Calculated maximum atomic spin moment and outward shift of the neighbours for point defects in crystals that contain platinum

We calculated maximum atomic spin moment and outward shift of the neighbours for 13 point defects in crystals that contain platinum with PBEsol, using Quantum ESPRESSO, and put the results in the table below.

```
crystal	crystal structure	defect	max. spin moment of an atom (μB)	mean outward shift of neighbours (Å)
FeNi6Pt	P4/mmm	Fe vacancy, cell of 31 atoms	2.82	-0.02
Fe3Pt	Cu3Au type	Pt vacancy, cell of 31 atoms	2.72	-0.06
FePt3	Cu3Au type	Fe vacancy, cell of 31 atoms	3.30	-0.01
NiCuPt	half-Heusler	Cu vacancy, cell of 23 atoms	0.74	-0.23
Fe2PdPt	I4/mmm	Pt vacancy, cell of 31 atoms	2.98	-0.04
K4PtGeF12	P-3m1	K vacancy (site 2 of 2), cell of 35 atoms	0.28	0.05
Ti2VPt	Heusler	V vacancy, cell of 31 atoms	0.78	-0.05
MnPtSb	half-Heusler	Pt-on-Sb antisite, cell of 24 atoms	3.80	0.05
NiPt	P4/mmm	Pt-on-Ni antisite, cell of 32 atoms	0.80	0.04
CoPt	P4/mmm	Pt-on-Co antisite, cell of 32 atoms	1.98	0.04
CoPtO2	R-3m	Co-on-Pt antisite, cell of 28 atoms	0.87	-0.09
Rb4TiPtF12	P-3m1	F vacancy (5-fold site), cell of 35 atoms	0.40	0.13
FeNiPt2	P4/mmm	Fe-on-Pt antisite, cell of 32 atoms	3.17	-0.04
```

The range of outward shift of the neighbours runs from -0.23 Å for the Cu vacancy in NiCuPt up to 0.13 Å for the F vacancy in Rb4TiPtF12. If you try to line up maximum atomic spin moment against outward shift of the neighbours here, no pattern really shows up.